### A computational survey of defect formation energy and maximum shift of a host atom in point defects in crystals that contain silicon

We report the defect formation energy and maximum shift of a host atom of 7 point defects in crystals that contain silicon. All values were obtained from LDA calculations performed with GPAW.

```json
[
  {"crystal": "Si2GeC", "crystal structure": "R3m", "defect": "Ge-on-C antisite (site 1 of 2), cell of 32 atoms", "defect formation energy (eV)": 0.63, "max. shift of a host atom (Å)": 0.576},
  {"crystal": "Si2GeSn", "crystal structure": "Pmm2", "defect": "Sn vacancy, +2% biaxial strain in the (001) plane, cell of 31 atoms", "defect formation energy (eV)": 2.92, "max. shift of a host atom (Å)": 0.548},
  {"crystal": "SiGe4", "crystal structure": "C2/m", "defect": "Si vacancy, cell of 29 atoms", "defect formation energy (eV)": 2.53, "max. shift of a host atom (Å)": 0.479},
  {"crystal": "CdSiP2", "crystal structure": "P3m1", "defect": "Cu interstitial, cell of 37 atoms", "defect formation energy (eV)": 0.01, "max. shift of a host atom (Å)": 0.405},
  {"crystal": "Si5Ge", "crystal structure": "C2/m", "defect": "Si vacancy (site 3 of 5), cell of 23 atoms", "defect formation energy (eV)": 2.72, "max. shift of a host atom (Å)": 0.309},
  {"crystal": "Si3Ge4Sn", "crystal structure": "P-43m", "defect": "Sn-on-Ge antisite, cell of 32 atoms", "defect formation energy (eV)": 0.34, "max. shift of a host atom (Å)": 0.131},
  {"crystal": "NiSi2", "crystal structure": "fluorite", "defect": "Si-on-Ni antisite, cell of 24 atoms", "defect formation energy (eV)": 1.80, "max. shift of a host atom (Å)": 0.078}
]
```

Of all entries, the Ge-on-C antisite in Si2GeC shows the largest maximum shift of a host atom, 0.576 Å, whereas the maximum shift of a host atom of the Si-on-Ni antisite in NiSi2, 0.078 Å, is the smallest. The present results reveal no clear association between maximum shift of a host atom and defect formation energy.

The defects considered are neutral. Their energies are given for atoms exchanged with the pure elements.